Calculated formation energy and longitudinal speed of sound of crystals that contain oxygen

Below are 7 crystals that contain oxygen with their formation energy and longitudinal speed of sound. All values are calculated, with r2SCAN+D3(BJ) in the unnamed code.

| crystal | structure | formation energy (eV/atom) | longitudinal speed of sound (km/s) |
|---|---|---|---|
| Y2O3 | Ia-3 | −3.93 | 6.9 |
| TiO2 | I4_1/amd | −3.34 | 8.5 |
| ZrHfTiGeO8 | P2 | −3.11 | 6.8 |
| La2ReO5 | P4/n | −3.09 | 5.2 |
| ScGaIn2O6 | R3 | −2.40 | 6.9 |
| LuInCu2O4 | P-3m1 | −1.95 | 5.2 |
| ScGaAu2O4 | P-3m1 | −1.87 | 5.0 |

Of the crystals listed, ScGaAu2O4 has the highest formation energy (−1.87 eV/atom) and Y2O3 the lowest formation energy (−3.93 eV/atom). Where the formation energy is higher, the longitudinal speed of sound tends to be lower. I note ScGaIn2O6 and ZrHfTiGeO8 as one departure from the rule. The formation energy of ScGaIn2O6 (−2.40 eV/atom) is higher than that of ZrHfTiGeO8 (−3.11 eV/atom), and still its longitudinal speed of sound, 6.9 km/s, is higher than 6.8 km/s. A similar formation energy does not mean a similar longitudinal speed of sound here: ZrHfTiGeO8 (−3.11 eV/atom) and La2ReO5 (−3.09 eV/atom) have a longitudinal speed of sound of 6.8 km/s and 5.2 km/s.